Data brief on crystals of space group R3: lattice parameter a, linear thermal expansion coefficient at 300 K and effective hole mass

For 6 crystals of space group R3, I give the lattice parameter a, linear thermal expansion coefficient at 300 K and effective hole mass below. These are calculated values, obtained with PBEsol as implemented in VASP 6.6.1.

```
crystal	a (Å)	linear thermal expansion at 300 K (×10⁻⁶/K)	hole mass (mₑ)
MgCdGe2O6	5.061	8	2.122
TiCd2SnO6	5.380	8	1.242
BaSr2Al3Si3H3	7.344	12	0.766
Ca3Ga3GeSn2H3	7.371	17	0.087
BaSr2Al3Ge3H3	7.386	13	0.748
Ba2SrAl3Ge3H3	7.441	13	1.034
```

As a rule, the linear thermal expansion coefficient at 300 K is smaller where the effective hole mass is larger, with some exceptions. Ba2SrAl3Ge3H3 and BaSr2Al3Si3H3 do not fit the tendency. With 1.034 mₑ against 0.766 mₑ, Ba2SrAl3Ge3H3 has the larger effective hole mass, while its linear thermal expansion coefficient at 300 K of 13 ×10⁻⁶/K is larger than the 12 ×10⁻⁶/K of BaSr2Al3Si3H3.